### Table of density of states near the Fermi level, distance to the site's neighbours, change in volume per atom and substitution energy for germanium-doped crystals that contain silicon

The following table gives calculated values of density of states near the Fermi level, distance to the site's neighbours, change in volume per atom and substitution energy for 6 germanium-doped crystals that contain silicon. All calculations used LDA and were run in VASP.

```
crystal,crystal structure,defect,DOS within 0.4 eV of the Fermi level (states/eV per atom),mean distance to neighbours (Å),change in volume (%),substitution energy (eV)
MgAl2InSi2,Pmn2_1,"Ge-doped, cell of 24 atoms",0.3,2.80,0.62,-0.173
TiMoSi2,Pmm2,"Ge-doped, cell of 32 atoms",0.5,2.76,0.46,0.254
WSi2,I4/mmm,"Ge-doped, cell of 27 atoms",0.2,2.68,2.14,5.090
PdPtSi2,Pmn2_1,"Ge-doped, cell of 32 atoms",0.3,2.63,0.53,0.340
Ta2Si,I4/mcm,"Ge-doped, cell of 24 atoms",0.6,2.62,0.49,0.737
Li4HgRh2Si,R3m,"Ge-doped, cell of 32 atoms",0.4,2.52,0.73,0.243
```

At one end of the density of states near the Fermi level range stands Ge-doped Ta2Si with 0.6 states/eV per atom. At the other end stands Ge-doped WSi2 with 0.2 states/eV per atom. As a rule, though not without exception, a crystal with a larger change in volume per atom has a lower density of states near the Fermi level. Compare Ge-doped Li4HgRh2Si and Ge-doped PdPtSi2: the change in volume per atom is 0.73 % for Ge-doped Li4HgRh2Si and 0.53 % for Ge-doped PdPtSi2, so Ge-doped Li4HgRh2Si has the larger change in volume per atom. Its density of states near the Fermi level, however, is higher: 0.4 states/eV per atom against 0.3 states/eV per atom.